The table lists 7 crystals of space group Cm with their band gap, formation energy and mean nearest-neighbour distance. All values were calculated with rSCAN in VASP.

\begin{tabular}{lrrr}
\hline
crystal & band gap (eV) & formation energy (eV/atom) & mean nearest-neighbour distance (Å) \\
\hline
In4As3P & 0.3 & -0.38 & 2.6007 \\
In2AsP & 0.5 & -0.37 & 2.5779 \\
Al4As3P & 1.8 & -0.67 & 2.4139 \\
Ga4As3P & 1.2 & -0.47 & 2.4071 \\
Ta3NbN4O4 & 2.3 & -2.08 & 1.9505 \\
Ta3SbN4O4 & 2.6 & -1.74 & 1.9447 \\
AlBN2 & 5.0 & -1.19 & 1.6605 \\
\hline
\end{tabular}

- Crystals with a larger mean nearest-neighbour distance tend to have a smaller band gap. The rule is not strict.
- Compare Al4As3P and Ga4As3P. Al4As3P has the larger mean nearest-neighbour distance, 2.4139 Å against 2.4071 Å. But its band gap, 1.8 eV, is larger than the 1.2 eV of Ga4As3P.
- Down one group of the periodic table the band gap falls step by step: Al4As3P 1.8 eV, Ga4As3P 1.2 eV, In4As3P 0.3 eV.
- Take the averages. The 4 crystals that contain phosphorus come to 0.9 eV in band gap, and the rest to 3.3 eV.
- AlBN2 has the largest band gap in the table, at 5.0 eV. In4As3P has the smallest band gap, at 0.3 eV.